I run PBE calculations in SIESTA 5.4.2 for 14 crystals that contain oxygen, and the table shows the resulting volume per atom and minimum direct gap.

```
crystal,structure,volume per atom (Å³),minimum direct gap (eV)
K3NaCr2O8,P-3m1,16.41,2.96
LaTaPb2O6,C2/m,15.98,1.95
Ba2LaVO6,I4/m,15.53,1.60
Ba3ZrSn2O9,Cmmm,14.96,1.78
W3TeO12,Amm2,14.34,1.05
Ti2Pb3O7,I4/mmm,13.76,1.88
Zn3CdO4,P3m1,13.50,0.28
MgMoPb2O6,I4/m,13.10,1.87
HfGeO4,I-4m2,12.92,2.67
Ti2SnPbO6,Fm-3m,12.39,1.33
SrCaTi2O6,P4/mmm,12.01,2.08
GaInO3,R32,11.85,1.38
LiTaO3,Pnma,10.67,2.52
HfTiO4,R-3m,10.26,1.78
```

In this table, the minimum direct gap does not follow the volume per atom in any clear way. The minimum direct gap ranges from 0.28 eV for Zn3CdO4 up to 2.96 eV for K3NaCr2O8.